# Calculated density, minimum direct gap and volume per atom for a set of crystals of space group Pmn2_1

For 8 crystals of space group Pmn2_1, the density, minimum direct gap and volume per atom listed in the table are results of calculations carried out with CP2K 2026.2 at the PBEsol level.

| crystal | density (g/cm³) | minimum direct gap (eV) | volume per atom (Å³) |
|---|---|---|---|
| In2SeS | 5.75 | 1.17 | 24.61 |
| CdTeO4 | 5.64 | 0.97 | 14.92 |
| Ba2CdHgS4 | 5.52 | 1.33 | 26.94 |
| CdSO4 | 4.67 | 3.37 | 12.36 |
| Al2SeS | 2.81 | 1.80 | 24.40 |
| Ba2CdHgSe4 | 6.18 | 0.90 | 30.35 |
| HfTiO4 | 4.37 | 3.48 | 18.37 |
| Ga2SeS | 4.32 | 1.80 | 24.07 |

The data suggest that the density is generally lower in crystals whose minimum direct gap is larger. A counterexample is provided by HfTiO4, whose minimum direct gap is larger than that of Al2SeS (3.48 eV against 1.80 eV) while its density is higher (4.37 g/cm³ against 2.81 g/cm³).